Each row of the table is one of 10 films that contain magnesium, and the columns give the surface energy and mean nearest-neighbour distance. These values were obtained by calculation with SevenNet-l3i5 in SevenNet.

```
crystal         crystal structure    film  surface energy (J/m²)  mean nearest-neighbour distance (Å)
MgTi2O5(001)                 Cmcm   5.0 Å                    1.1                                1.825
MgTa2O6(001)             P4_2/mnm   4.6 Å                    2.4                                1.862
Mg3Zn2O5(100)                C2/m   4.3 Å                    2.2                                1.908
NaMgF3(100)                  Pnma   5.5 Å                    0.6                                2.009
MgZnO2(001)              I4_1/amd  10.6 Å                    0.7                                2.120
SrMgO2(001)                  Pnma  10.8 Å                    1.0                                2.122
Mg5ZnO6(100)                 C2/m  19.0 Å                    0.8                                2.122
MgSnAs2(11-20)                R3m   6.4 Å                    0.4                                2.583
Mg3Au(0001)              P6_3/mmc   4.2 Å                    0.7                                2.849
NaMgSb(100)                P4/nmm  11.5 Å                    0.4                                2.957
```

The 6 crystals that contain oxygen have a mean surface energy of 1.4 J/m². For the others the mean is 0.5 J/m². There is a tendency here, though not a strict law. A higher surface energy generally goes with a smaller mean nearest-neighbour distance. The trend breaks for SrMgO2(001) and NaMgF3(100): SrMgO2(001) has a higher surface energy (1.0 J/m², against 0.6 J/m² for NaMgF3(100)), but the mean nearest-neighbour distance of SrMgO2(001) is larger, at 2.122 Å against 2.009 Å.